**Results for crystals that contain hafnium: transverse speed of sound and elastic constant C12**

For this sheet I ran SevenNet-0 calculations in SevenNet on 13 crystals that contain hafnium. The table gives the resulting transverse speed of sound and elastic constant C12.

| crystal | transverse speed of sound (km/s) | C12 (GPa) |
|---|---|---|
| HfTaO4 (P-4m2) | 2.26 | 222.4 |
| Hf6C5N (P-3m1) | 3.32 | 153.2 |
| HfZnO3 (R3c) | 2.96 | 150.5 |
| ZrHfAsC (P4/mmm) | 3.05 | 148.8 |
| HfCoNiSi2 (I-4m2) | 2.26 | 147.9 |
| Hf3Ge3N8 (P-6) | 2.24 | 136.4 |
| Hf2Cu3 (P4/nmm) | 1.56 | 128.9 |
| Hf2NiPtGe2 (R3m) | 1.62 | 120.1 |
| ZrHfGe2O6 (R3m) | 2.54 | 99.8 |
| BaSrHf2O6 (Fm-3m) | 3.56 | 87.0 |
| Zr2Hf2C (P4/mmm) | 2.00 | 84.6 |
| HfSiO4 (I4_1/amd) | 3.81 | 74.2 |
| HfNbCl6 (Fm-3m) | 2.18 | 7.6 |

Sorting the crystals by transverse speed of sound does not bring their elastic constant C12 into any recognisable order. I find the highest elastic constant C12 for HfTaO4 (222.4 GPa) and the lowest for HfNbCl6 (7.6 GPa).